**Sheets that contain oxygen compared by band gap, electron affinity and ionisation energy**

The table lists the band gap, electron affinity and ionisation energy of 7 sheets that contain oxygen, calculated with PBE in CP2K. Geometries were relaxed with PBE+D3(BJ) before the runs reported here.

| crystal | form | band gap (eV) | electron affinity (eV) | ionisation energy (eV) |
|---|---|---|---|---|
| NbIBrO | single layer | 0.791 | 4.79 | 5.579 |
| CdMoTeO6 | 2 layers | 3.110 | 5.20 | 8.309 |
| WO2 | 2 layers | 1.210 | 5.33 | 6.542 |
| PtO2 | turned 180°, O over O | 1.522 | 5.37 | 6.887 |
| WMoO4 | 5 layers | 0.838 | 5.49 | 6.331 |
| Nb2O5 | single layer | 2.832 | 6.48 | 9.308 |
| TaVO5 | single layer | 1.906 | 6.81 | 8.718 |

In this set, the band gap is largest for CdMoTeO6 (3.110 eV) and smallest for NbIBrO (0.791 eV). Broadly, a larger band gap goes with a higher ionisation energy in this set. Despite a band gap of 3.110 eV, larger than the 2.832 eV of Nb2O5, CdMoTeO6 has an ionisation energy of 8.309 eV, which is lower than the 9.308 eV of Nb2O5.